Ionisation energy, effective electron mass and minimum direct gap across single layers

We run r2SCAN+D3(BJ) calculations in VASP 6.6.1 on 10 single layers and collect their ionisation energy, effective electron mass and minimum direct gap in the table below.

| crystal | ionisation energy (eV) | electron mass (mₑ) | minimum direct gap (eV) |
|---|---|---|---|
| YCl3 | 8.75 | 1.69 | 5.587 |
| CdMoTeO6 | 8.30 | 1.06 | 3.703 |
| Ge2CO2 | 7.79 | 0.34 | 2.239 |
| PtO2 | 7.33 | 1.41 | 2.520 |
| MgI2 | 6.73 | 0.40 | 4.728 |
| In6Se5S | 6.27 | 0.21 | 2.139 |
| ScHO2 | 5.42 | 0.83 | 4.733 |
| Bi3SbTe6 | 5.41 | 0.11 | 1.320 |
| LuBiS2O | 4.89 | 0.13 | 0.994 |
| AsPTe3 | 4.61 | 0.13 | 0.857 |

If we compare any two crystals, the one with the larger effective electron mass most often has the higher ionisation energy as well. Take ScHO2 and Ge2CO2. The effective electron mass of ScHO2 is larger, 0.83 mₑ against 0.34 mₑ, but its ionisation energy, 5.42 eV, is lower than that of Ge2CO2, 7.79 eV. YCl3 has the highest ionisation energy in the table, 8.75 eV, and AsPTe3 has the lowest, 4.61 eV.